For 18 crystals of space group Pnma, we calculated the formation energy, maximum atomic spin moment and band gap on the k-point mesh with PBE+U, using VASP, and collect the results in the following table. Zero stands for any gap under 0.1 eV.

```
crystal   formation energy (eV/atom)  max. spin moment of an atom (μB)  gap on the k-point mesh (eV)
GdCo2Ge                        -0.34                              6.98                           0.0
GdMgCu5                        -0.19                              6.93                           0.0
GdWC2                          -0.21                              6.88                           0.0
EuTlPd                         -0.55                              6.75                           0.0
EuICl                          -2.39                              6.74                           2.9
LiEuIr                         -0.09                              6.70                           0.0
LiMnAsO4                       -2.08                              4.64                           2.3
MnFeAuO4                       -1.14                              4.26                           0.0
KNa2MnO3                       -1.74                              3.89                           0.2
NaCoSiO4                       -2.24                              3.08                           1.3
CrBeCoO4                       -2.23                              2.96                           2.6
BaYCrO4                        -3.11                              2.86                           2.1
CsRbCoF4                       -2.71                              2.73                           3.6
CoCuAgO2                       -0.77                              2.56                           0.0
VBiO3                          -2.08                              1.90                           1.1
KNa2VO3                        -1.93                              1.82                           0.9
BaYNiO4                        -2.66                              1.41                           0.0
LuNiO3                         -2.55                              1.33                           0.0
```

Looking down the table, one sees that the maximum atomic spin moment mostly follows the formation energy: crystals with a higher formation energy usually have a larger maximum atomic spin moment. A comparison of CoCuAgO2 with EuICl runs against this tendency: CoCuAgO2 has a higher formation energy (-0.77 eV/atom against -2.39 eV/atom), and yet its maximum atomic spin moment, 2.56 μB, is smaller than the 6.74 μB of EuICl. The maximum atomic spin moment ranges from 1.33 μB for LuNiO3 to 6.98 μB for GdCo2Ge. Averaged over the 11 crystals that contain oxygen, the maximum atomic spin moment is 2.79 μB. For the others, the mean is 6.24 μB.

Not all of these crystals are necessarily possible to make. Calculations like these cannot settle that, and some are known only on paper.